# A computational survey of density of states near the Fermi level and surface energy in films with (10-10) faces

Calculated values of the density of states near the Fermi level and surface energy are presented for 10 films with (10-10) faces. The calculations were carried out with CP2K 2026.2 at the PBE level.

| crystal | crystal structure | film | DOS within 0.2 eV of the Fermi level (states/eV per atom) | surface energy (J/m²) |
|---|---|---|---|---|
| AlNi(10-10) | R-3m | 3.9 Å | 0.693 | 1.6 |
| Co2NiSi6(10-10) | P-3m1 | 13.1 Å | 0.389 | 1.9 |
| MoN(10-10) | P6_3/mmc | 5.0 Å | 0.529 | 1.9 |
| Zr3VRu3Si2(10-10) | P-62m | 22.9 Å | 0.751 | 2.6 |
| Hf2TiN3(10-10) | P-3m1 | 8.2 Å | 0.451 | 2.7 |
| Nb2AlC(10-10) | P6_3/mmc | 13.5 Å | 0.547 | 2.8 |
| YSc2N3(10-10) | P-3m1 | 11.3 Å | 0.292 | 2.9 |
| ScVC2(10-10) | R-3m | 4.4 Å | 0.736 | 2.9 |
| Ti3CN2(10-10) | P-3m1 | 5.2 Å | 0.499 | 3.0 |
| ZrHf2C3(10-10) | P-3m1 | 11.4 Å | 0.486 | 3.9 |

The surface energy is highest for ZrHf2C3(10-10), at 3.9 J/m², and lowest for AlNi(10-10), at 1.6 J/m². No clear relationship between the density of states near the Fermi level and the surface energy emerges from this table. A mean surface energy of 3.1 J/m² is obtained for the 4 crystals that contain carbon, as opposed to 2.3 J/m² for the rest of the set.